# Minimum direct gap and effective hole mass of sheets that contain selenium

Below are minimum direct gap and effective hole mass of 6 sheets that contain selenium. None of the values is measured. They were computed in GPAW 26.7.0 with r2SCAN. The structures were relaxed beforehand with PBE.

```
crystal     minimum direct gap (eV)  hole mass (mₑ)
MoSe2                         1.530            0.62
WSe2                          1.663            0.43
Sn2Se3S                       1.163            0.37
TiSn2Se2S4                    0.927            0.33
Zr2Se3S                       0.924            0.21
Zr2TiSe2S4                    0.722            0.21
```

At the top of the minimum direct gap range is WSe2, with 1.663 eV. At the bottom is Zr2TiSe2S4, with 0.722 eV. The trend is positive. A larger effective hole mass usually comes with a larger minimum direct gap. Compare MoSe2 with WSe2. The effective hole mass of MoSe2 is larger, at 0.62 mₑ against 0.43 mₑ. The minimum direct gap of MoSe2 is smaller, at 1.530 eV against 1.663 eV. This breaks the trend.